The table below lists the minimum direct gaps of 6 crystals of space group C2/m that contain chlorine, calculated at the PBE0@PBE level with GPAW. Structural relaxation preceded these calculations and was done with PBE+D3(BJ). Unlike the other columns, the mean atomic mass was obtained from the formula rather than from the calculations.

\begin{tabular}{lrr}
\hline
crystal & mean atomic mass (u) & minimum direct gap (eV) \\
\hline
AlCl3 & 33 & 7.45 \\
Mg2ZnCl6 & 36 & 6.97 \\
MgZnCl4 & 39 & 6.71 \\
ZnCd2Cl6 & 56 & 5.87 \\
LiBiCl4 & 60 & 4.75 \\
NbS2Cl2 & 46 & 2.96 \\
\hline
\end{tabular}

In general, a larger minimum direct gap goes along with a lower mean atomic mass in this set. This trend does not hold for every pair, however. Of ZnCd2Cl6 and NbS2Cl2, ZnCd2Cl6 has the larger minimum direct gap (5.87 eV against 2.96 eV), yet its mean atomic mass (56 u) is higher than that of NbS2Cl2 (46 u). Among the crystals in the table, AlCl3 has the largest minimum direct gap (7.45 eV), whereas NbS2Cl2 has the smallest (2.96 eV).